For 11 crystals of three elements, the following table gives the density of states near the Fermi level and maximum atomic spin moment as calculated with LDA in VASP. Unlike the other columns, the mean atomic mass needs no calculation: it comes straight from the formula.

```
crystal           structure  mean atomic mass (u)  DOS within 0.2 eV of the Fermi level (states/eV per atom)  max. spin moment of an atom (μB)
TaCo6Mo              P4/mmm                  78.8                                                      0.948                              0.00
Co3Cu3Sb2              P4mm                  76.4                                                      0.840                              0.00
TiTaCu2              P4/mmm                  89.0                                                      1.140                              0.00
CuRu2Sn             Heusler                  96.1                                                      1.537                              0.00
Co5IrW2                Amm2                 106.8                                                      0.921                              0.00
TiVO4                  Cmmm                  27.1                                                      0.492                              0.81
Co3Cu3Sn2               R3m                  75.6                                                      0.877                              1.25
BiFeO3                  R3c                  62.6                                                      0.712                              2.18
MnFe2Si             Heusler                  48.7                                                      1.030                              2.29
BaMnO3     cubic perovskite                  48.1                                                      0.406                              2.55
MnCo2Si             Heusler                  50.2                                                      0.423                              2.84
```

On the whole, crystals with a higher mean atomic mass also have a higher density of states near the Fermi level, though not every pair follows this. Co3Cu3Sb2 goes against this: its mean atomic mass is higher than that of MnFe2Si (76.4 u against 48.7 u), yet its density of states near the Fermi level is lower (0.840 states/eV per atom against 1.030 states/eV per atom).

With mean atomic mass values of 48.7 u and 48.1 u, MnFe2Si and BaMnO3 are hard to tell apart, but their density of states near the Fermi level of 1.030 states/eV per atom and 0.406 states/eV per atom sets them clearly apart. Of all the crystals in the table, CuRu2Sn has the highest density of states near the Fermi level at 1.537 states/eV per atom, while BaMnO3 has the lowest density of states near the Fermi level at 0.406 states/eV per atom. On average, the density of states near the Fermi level is 0.537 states/eV per atom for the 3 crystals that contain oxygen and 0.965 states/eV per atom for the rest.